The table lists the minimum optical phonon frequency, volume per atom and density of 9 crystals that contain oxygen, as calculated with PET-OMAD-S in UPET. The mean atomic mass is given by the formula of each crystal and does not come from the calculations.

| crystal | structure | min. optical phonon at Γ (cm⁻¹) | mean atomic mass (u) | volume per atom (Å³) | density (g/cm³) |
|---|---|---|---|---|---|
| Rh2O3 | R-3c | 204.4 | 51 | 10.414 | 8.09 |
| RbW2O6 | Fm-3m | 164.6 | 61 | 13.027 | 7.78 |
| MgIr2O4 | spinel | 122.2 | 68 | 11.499 | 9.75 |
| Sr2TiO4 | I4/mmm | 115.0 | 41 | 13.365 | 5.10 |
| GaAuO2 | R-3m | 99.7 | 75 | 11.948 | 10.38 |
| In6MoO12 | R-3 | 65.5 | 51 | 12.330 | 6.92 |
| LuBi2IO4 | P4/mmm | 48.0 | 98 | 17.841 | 9.12 |
| V2PNO | P2/m | −72.5 | 33 | 14.274 | 3.79 |
| WMoO5 | I4mm | −97.3 | 51 | 17.468 | 4.89 |

Crystals with a larger volume per atom tend to have a lower minimum optical phonon frequency. An exception is found in RbW2O6 and GaAuO2: although the volume per atom of RbW2O6 is larger (13.027 Å³ against 11.948 Å³), its minimum optical phonon frequency is higher than that of GaAuO2 (164.6 cm⁻¹ against 99.7 cm⁻¹). Of all crystals listed, Rh2O3 has the highest minimum optical phonon frequency (204.4 cm⁻¹), while WMoO5 has the lowest (−97.3 cm⁻¹). Where the table gives a negative phonon frequency, the frequency is in fact imaginary. This means the structure cannot be regarded as stable in this form.